Calculated mean nearest-neighbour distance, density and minimum direct gap of crystals that contain strontium

The table below gives calculated mean nearest-neighbour distance, density and minimum direct gap for 7 crystals that contain strontium, obtained with PBE+U as implemented in Quantum ESPRESSO 7.5. The column giving mean atomic mass is obtained from each formula and is not an outcome of the calculations.

| crystal | structure | mean nearest-neighbour distance (Å) | mean atomic mass (u) | density (g/cm³) | minimum direct gap (eV) |
|---|---|---|---|---|---|
| SrTi2PbO6 | P4mm | 2.0882 | 48.65 | 6.46 | 2.7 |
| SrTi2PbO6 | I4mm | 2.0505 | 48.65 | 6.37 | 2.4 |
| BaSrTi2O6 | P4mm | 2.1176 | 41.67 | 5.42 | 2.5 |
| Sr2ZrTiO6 | I4/m | 2.1252 | 41.03 | 5.16 | 2.9 |
| SrTiO3 | cubic perovskite | 2.1403 | 36.70 | 4.93 | 2.6 |
| SrTiO3 | R3m | 2.1426 | 36.70 | 4.92 | 2.6 |
| SrTiO3 | P4mm | 2.1418 | 36.70 | 4.92 | 2.6 |

The values of mean nearest-neighbour distance span from 2.0505 Å (SrTi2PbO6 (I4mm)) up to 2.1426 Å (SrTiO3 (R3m)). There is a broad tendency for a larger mean nearest-neighbour distance to go with a lower density. The trend does not hold for SrTi2PbO6 (P4mm) and SrTi2PbO6 (I4mm). Although SrTi2PbO6 (P4mm) has the larger mean nearest-neighbour distance of the two (2.0882 Å versus 2.0505 Å), its density of 6.46 g/cm³ is higher than that of SrTi2PbO6 (I4mm) (6.37 g/cm³).

Please bear in mind that some of these crystals exist only on paper, and calculations like these do not show which can be made.